Table of mean nearest-neighbour distance and surface energy for films with (110) faces

The mean nearest-neighbour distance and surface energy given here for 12 films with (110) faces are results of EAM calculations run in LAMMPS 22 Jul 2025.

| crystal | crystal structure | film | mean nearest-neighbour distance (Å) | surface energy (J/m²) |
|---|---|---|---|---|
| FeCo(110) | CsCl type | 12.1 Å | 2.44 | 1.8 |
| Fe(110) | bcc | 5.9 Å | 2.47 | 1.7 |
| Al(110) | fcc | 12.8 Å | 2.85 | 1.0 |
| NiCu(110) | P4/mmm | 5.2 Å | 2.50 | 1.7 |
| WMo3(110) | P4/mmm | 4.4 Å | 2.68 | 2.3 |
| AuPd(110) | P4/mmm | 12.0 Å | 2.77 | 1.3 |
| AuW(110) | CsCl type | 18.1 Å | 2.79 | 1.1 |
| ZrAg(110) | P4/nmm | 7.3 Å | 2.89 | 1.3 |
| Fe5Ni4Pt(110) | Pmmm | 6.3 Å | 2.49 | 1.8 |
| Co2Ag(110) | I4/mmm | 9.4 Å | 2.51 | 1.5 |
| Ag(110) | fcc | 8.8 Å | 2.82 | 1.0 |
| WMo(110) | CsCl type | 8.9 Å | 2.71 | 2.4 |

Most crystals with a larger mean nearest-neighbour distance show a lower surface energy. WMo(110) and Fe(110) are one exception to this tendency: WMo(110) has the larger mean nearest-neighbour distance (2.71 Å against 2.47 Å), yet its surface energy is higher (2.4 J/m² against 1.7 J/m²). Among these crystals, the mean nearest-neighbour distance is largest for ZrAg(110) (2.89 Å) and smallest for FeCo(110) (2.44 Å).